The table lists the ionisation energy, band gap and electron affinity of 16 films with (010) faces. All values were calculated with LDA in SIESTA 5.4.2. The atomic positions and cell shapes had been optimised with PBE in advance.

```
crystal          crystal structure    film  ionisation energy (eV)  band gap (eV)  electron affinity (eV)
Li2TaNbO6(010)                Amm2  13.3 Å                   7.862           3.14                     4.7
TaNbO5(010)                 P2_1/m   9.6 Å                   6.314           1.85                     4.5
Ge2SiN4(010)                P2_1/m   6.1 Å                   6.290           1.26                     5.0
Zn4SeS3(010)                    Cm   7.8 Å                   6.267           2.42                     3.8
Mg4Te3Se(010)                   Cm   4.5 Å                   6.129           2.98                     3.2
Al2GaInN4(010)                  Cm   4.9 Å                   5.529           0.95                     4.6
Y2O3(010)                     Pbcn  11.6 Å                   5.512           2.86                     2.6
AlGaTlP3(010)                 Imm2   4.0 Å                   5.407           1.35                     4.1
AlGaInAs3(010)                Imm2   4.2 Å                   5.386           1.40                     4.0
K2Au2GeSe4(010)               Fddd   7.0 Å                   5.308           1.86                     3.4
GaIn5As6(010)                   Cm   6.5 Å                   5.085           0.59                     4.5
GaAlSb2(010)                    Cm   8.8 Å                   4.788           0.77                     4.0
HfNbO4(010)                   Pmmn   7.2 Å                   3.703           0.16                     3.5
Ca4AsPI2(010)                 C2/m   6.5 Å                   3.294           0.64                     2.7
Cs3ClO(010)                   Pnma   6.7 Å                   1.718           1.35                     0.4
Ba2Sn(010)                    Pnma  11.4 Å                   1.555           0.39                     1.2
```

The electron affinity ranges from 0.4 eV for Cs3ClO(010) to 5.0 eV for Ge2SiN4(010). Where the ionisation energy is higher, the electron affinity is usually larger as well. One exception concerns Mg4Te3Se(010) and GaIn5As6(010). Of the two, Mg4Te3Se(010) has the higher ionisation energy, at 6.129 eV compared with 5.085 eV. Its electron affinity of 3.2 eV is nevertheless smaller than the 4.5 eV found for GaIn5As6(010). A similar ionisation energy does not imply a similar electron affinity. Al2GaInN4(010) and Y2O3(010) have ionisation energies of 5.529 eV and 5.512 eV but electron affinities of 4.6 eV and 2.6 eV.